Volume per atom and density across crystals of space group F-43m that contain antimony, as calculated

Unnamed-code calculations at the PBE level supplied the volume per atom and density of the 13 crystals of space group F-43m that contain antimony collected here. The mean atomic mass column is read off the formula, not computed in the runs.

| crystal | volume per atom (Å³) | density (g/cm³) | mean atomic mass (u) |
|---|---|---|---|
| TiOs4Sb | 16.8 | 15.3 | 155.09 |
| Sb | 53.9 | 3.8 | 121.76 |
| In5Sb | 29.1 | 6.6 | 115.98 |
| MgSb7 | 35.7 | 5.1 | 109.58 |
| GaSb5P | 36.9 | 4.6 | 101.36 |
| SbSe2 | 26.8 | 5.8 | 93.23 |
| Ge2Sb | 25.4 | 5.8 | 89.01 |
| SbSe5 | 38.4 | 3.7 | 86.10 |
| AlSbSe4 | 23.1 | 5.6 | 77.44 |
| Sb4C3 | 37.8 | 3.3 | 74.72 |
| BaSrInSbO6 | 14.4 | 6.4 | 55.75 |
| SbS5 | 34.4 | 2.3 | 47.01 |
| Li5GaSb2 | 42.3 | 1.7 | 43.49 |

Across the table, volumes per atom run from 14.4 Å³ for BaSrInSbO6 to 53.9 Å³ for Sb. As a rule, though not without exceptions, the density is lower where the volume per atom is larger. Sb and SbS5 do not fit the pattern. The volume per atom of Sb, 53.9 Å³, is larger than that of SbS5, 34.4 Å³, but its density is higher: 3.8 g/cm³ versus 2.3 g/cm³. Density is mean atomic mass over volume per atom. For Sb the mass term wins: its atoms average 121.76 u against 47.01 u for SbS5, which more than makes up for its larger volume per atom and makes it the denser of the two. In5Sb and AlSbSe4 also go against the trend: In5Sb has the larger volume per atom, 29.1 Å³ against 23.1 Å³, yet its density is higher than that of AlSbSe4, 6.6 g/cm³ against 5.6 g/cm³. In5Sb is the denser of the two even though its atoms take up more room. The reason is that its atoms are heavier on average, 115.98 u against 77.44 u for AlSbSe4. Density is mean atomic mass divided by volume per atom, so the heavier atoms outweigh the larger volume.